Calculated with PBE in the unnamed plane-wave code, the density and volume per atom of 13 crystals of the Cu3Au type that contain beryllium are listed here. Unlike the other columns, mean atomic mass is taken from the formula, not calculated. PBE usually overestimates volumes slightly and therefore underestimates densities slightly.

| crystal | density (g/cm³) | volume per atom (Å³) | mean atomic mass (u) |
|---|---|---|---|
| Be3H | 1.58 | 7.3 | 7.0 |
| VBe3 | 3.40 | 9.5 | 19.5 |
| Be3Ga | 3.83 | 10.5 | 24.2 |
| Be3Cd | 5.01 | 11.6 | 34.9 |
| Be3Hg | 8.11 | 11.7 | 56.9 |
| HfBe3 | 6.86 | 12.4 | 51.4 |
| BeRu3 | 10.10 | 12.8 | 78.1 |
| BeP3 | 3.21 | 13.2 | 25.5 |
| BeGa3 | 5.74 | 15.8 | 54.5 |
| BeAs3 | 5.61 | 17.3 | 58.4 |
| Sc3Be | 2.98 | 20.0 | 36.0 |
| BeSn3 | 6.37 | 23.8 | 91.3 |
| CsBe3 | 2.67 | 24.9 | 40.0 |

Of all entries, BeRu3 has the highest density (10.10 g/cm³) and Be3H the lowest (1.58 g/cm³). Density and mean atomic mass tend to rise together in this table. An exception is Be3Ga. Its density, 3.83 g/cm³, is higher than that of CsBe3, 2.67 g/cm³, but its mean atomic mass, 24.2 u, is lower than the 40.0 u of CsBe3. Although the atoms of CsBe3 are heavier than those of Be3Ga, CsBe3 is less dense. The reason is the volume per atom, 24.9 Å³ for CsBe3 against 10.5 Å³ for Be3Ga.